## Maximum shift of a host atom and gap between filled and empty levels for point defects in crystals that contain bromine

Below are the maximum shift of a host atom and gap between filled and empty levels of 8 point defects in crystals that contain bromine, each obtained from a PBEsol calculation in VASP 6.6.1.

```
crystal      crystal structure                               defect  max. shift of a host atom (Å)  gap between filled and empty levels (eV)
CsBr                 rock salt         Cs vacancy, cell of 31 atoms                           0.15                                     0.000
InBr                      Cmcm         Br vacancy, cell of 23 atoms                           0.67                                     0.000
Cs2SnBr6                 Fm-3m         Cs vacancy, cell of 35 atoms                           0.04                                     0.000
K2BrCl                    R-3m         Br vacancy, cell of 27 atoms                           0.01                                     0.104
Cs2PtBr6                 Fm-3m         Br vacancy, cell of 35 atoms                           0.20                                     0.333
SrHBr                   P4/nmm         Br vacancy, cell of 23 atoms                           0.06                                     0.390
Mg4AsBr3Cl2              P-62m  Br-on-Cl antisite, cell of 30 atoms                           0.11                                     1.982
La2I3Br3                   P-6   Br-on-I antisite, cell of 24 atoms                           0.06                                     2.639
```

The Br vacancy in K2BrCl sits at the bottom in maximum shift of a host atom with 0.01 Å. The Br vacancy in InBr sits at the top with 0.67 Å. No clear relation between the maximum shift of a host atom and the gap between filled and empty levels is seen in this table.